This table covers 8 hydrogen interstitials. For each, it gives the maximum gap near the Fermi level and maximum shift of a host atom, calculated with r2SCAN in VASP 6.6.1.

| crystal | crystal structure | defect | max. gap near the Fermi level (eV) | max. shift of a host atom (Å) |
|---|---|---|---|---|
| CaF2 | fluorite | H interstitial, cell of 25 atoms | 4.0 | 0.02 |
| Ga2Te5 | I4/m | H interstitial, cell of 29 atoms | 1.1 | 0.35 |
| AlAs | wurtzite | H interstitial, cell of 37 atoms | 2.1 | 0.45 |
| Al2InSb3 | I-4m2 | H interstitial, cell of 31 atoms | 0.6 | 0.61 |
| Al8SbAs7 | Pm | H interstitial, cell of 33 atoms | 1.6 | 0.40 |
| GaSb | wurtzite | H interstitial, cell of 37 atoms | 0.3 | 1.06 |
| Ga3InN4 | P3m1 | H interstitial, cell of 33 atoms | 1.1 | 0.34 |
| GaP | R-3m | H interstitial, cell of 29 atoms | 0.9 | 0.60 |

- The maximum gap near the Fermi level largely runs against the maximum shift of a host atom. Crystals with a larger maximum shift of a host atom mostly show a smaller maximum gap near the Fermi level.
- The H interstitial in AlAs and the H interstitial in Ga3InN4 go against this trend. The maximum shift of a host atom of the H interstitial in AlAs is larger (0.45 Å against 0.34 Å). Yet its maximum gap near the Fermi level is larger: 2.1 eV against 1.1 eV.
- The largest maximum shift of a host atom in the table belongs to the H interstitial in GaSb (1.06 Å). The smallest maximum shift of a host atom belongs to the H interstitial in CaF2 (0.02 Å).